The table below gives the density, density of states near the Fermi level and mean nearest-neighbour distance of 7 crystals of space group I4/mmm, calculated with r2SCAN+D3(BJ)-ATM in the unnamed code. The mean atomic mass is not a calculated result but follows from the formula.

\begin{tabular}{lrrrr}
\hline
crystal & mean atomic mass (u) & density (g/cm³) & DOS within 0.2 eV of the Fermi level (states/eV per atom) & mean nearest-neighbour distance (Å) \\
\hline
PdPt2 & 166 & 18.28 & 1.799 & 2.76 \\
Ta5Te2 & 166 & 13.00 & 0.612 & 2.87 \\
ZrPd7As2 & 99 & 10.02 & 0.408 & 2.58 \\
In4Ag3 & 112 & 8.60 & 0.329 & 2.99 \\
AlCu8 & 59 & 8.52 & 0.311 & 2.52 \\
V8Au & 67 & 8.25 & 0.947 & 2.53 \\
MoSi2 & 51 & 6.37 & 0.070 & 2.58 \\
\hline
\end{tabular}

There is a general tendency for a higher density of states near the Fermi level to be accompanied by a higher mean atomic mass. One departure from the tendency involves V8Au and In4Ag3. Although V8Au has the higher density of states near the Fermi level of the two, at 0.947 states/eV per atom against 0.329 states/eV per atom, its mean atomic mass of 67 u is lower than the 112 u of In4Ag3. The values of density of states near the Fermi level span the interval between MoSi2, with 0.070 states/eV per atom, and PdPt2, with 1.799 states/eV per atom.